**Computed mean nearest-neighbour distance and surface energy in a set of films with (010) faces**

Calculations with PET-OMat-S in UPET 0.3.1 gave the mean nearest-neighbour distance and surface energy of 9 films with (010) faces, which are collected in the table.

```
crystal       crystal structure    film  mean nearest-neighbour distance (Å)  surface energy (J/m²)
AlBN2(010)               Pmc2_1  10.1 Å                                1.664                    2.8
CoNiB2(010)                Amm2   8.6 Å                                1.923                    2.7
ZrHfO4(010)                Cmmm  13.8 Å                                2.025                    0.9
Ta3CN2(010)                Amm2   9.2 Å                                2.061                    2.8
MnFe3(010)                 Cmmm   6.0 Å                                2.416                    2.5
Fe3Co(010)                 Immm   7.9 Å                                2.424                    2.4
TiSiGe(010)                Fdd2   4.3 Å                                2.511                    1.4
TiAl(010)                  C2/m  13.2 Å                                2.695                    1.8
InAlSb2(010)                 Cm   8.6 Å                                2.860                    0.3
```

The data indicate that a lower surface energy is usually found alongside a larger mean nearest-neighbour distance. Against the tendency, Fe3Co(010) shows a larger mean nearest-neighbour distance than ZrHfO4(010) (2.424 Å against 2.025 Å) together with a higher surface energy (2.4 J/m² against 0.9 J/m²). The mean nearest-neighbour distance of ZrHfO4(010) is 2.025 Å and that of Ta3CN2(010) is 2.061 Å, almost equal. Their surface energy, however, differs clearly: 0.9 J/m² against 2.8 J/m².